Let's start with the table. It has 6 films with (100) faces, and the minimum direct gap, electron affinity and ionisation energy for each come from calculations with BLYP in SIESTA. Before these calculations, the crystal structures had already been relaxed with PBEsol.

```
crystal         crystal structure    film  minimum direct gap (eV)  electron affinity (eV)  ionisation energy (eV)
KCu3S2(100)                  C2/m  13.2 Å                     0.60                     2.6                     3.0
BaCdPF(100)                P4/nmm   6.4 Å                     0.96                     2.3                     3.2
GaCuO2(100)                Pna2_1  13.3 Å                     0.39                     4.6                     4.9
Al3As2P(100)                I-4m2   4.0 Å                     2.31                     3.1                     5.3
Na5Br2Cl3(100)               C2/m   9.1 Å                     4.65                     1.3                     5.9
NbGaO4(100)                 I-4m2   7.6 Å                     3.13                     4.0                     7.0
```

There's a tendency here. Where the ionisation energy is higher, the minimum direct gap is usually larger as well. If you compare GaCuO2(100) with KCu3S2(100), it goes against the trend. GaCuO2(100) has the higher ionisation energy (4.9 eV against 3.0 eV), and still its minimum direct gap (0.39 eV) is smaller than that of KCu3S2(100) (0.60 eV). Among these crystals, NbGaO4(100) has the highest ionisation energy, 7.0 eV, while KCu3S2(100) has the lowest, 3.0 eV.